## Crystals that contain calcium: volume per atom and density

This table covers 16 crystals that contain calcium. Its columns give the volume per atom and density. The numbers come from PBEsol calculations run in VASP 6.6.1. Note the mean atomic mass in the table. It depends only on the formula and is not a calculation result.

| crystal | volume per atom (Å³) | mean atomic mass (u) | density (g/cm³) |
|---|---|---|---|
| Ca3PbO (Pm-3m) | 22.2 | 68.7 | 5.1 |
| CaSe (zinc blende) | 34.5 | 59.5 | 2.9 |
| CaSiH6 (Fm-3m) | 13.2 | 9.3 | 1.2 |
| CaSiH6 (P4/mmm) | 7.0 | 9.3 | 2.2 |
| CaPdI4 (P4/mmm) | 40.6 | 109.0 | 4.5 |
| CaMgF4 (R-3m) | 11.6 | 23.4 | 3.3 |
| NaCaF3 (cubic perovskite) | 16.8 | 24.0 | 2.4 |
| Ca3Hg (Cu3Au type) | 31.3 | 80.2 | 4.3 |
| CaClF (P4/nmm) | 16.7 | 31.5 | 3.1 |
| CaMn2P2 (P-3m1) | 16.1 | 42.4 | 4.4 |
| CaScBr5 (P1) | 32.9 | 69.2 | 3.5 |
| CaSnCl6 (R-3m) | 35.9 | 46.4 | 2.1 |
| CaSiH6 (R-3m) | 8.4 | 9.3 | 1.8 |
| CaNi2 (cubic Laves) | 14.7 | 52.5 | 5.9 |
| CaO (I4_1md) | 13.5 | 28.0 | 3.4 |
| CaGeH6 (R-3) | 9.6 | 14.8 | 2.6 |

Which crystal has the largest volume per atom? The answer is CaPdI4, with 40.6 Å³. The smallest volume per atom is found for CaSiH6 (P4/mmm), with 7.0 Å³. The volume per atom and the mean atomic mass tend to move together. Where the volume per atom is larger, the mean atomic mass is usually higher too. A few crystals may not follow this. Here is one exception. The volume per atom of NaCaF3 is 16.8 Å³, and that of CaNi2 is 14.7 Å³. So NaCaF3 has the larger volume per atom. But the mean atomic mass of NaCaF3 is lower: 24.0 u, compared with 52.5 u for CaNi2.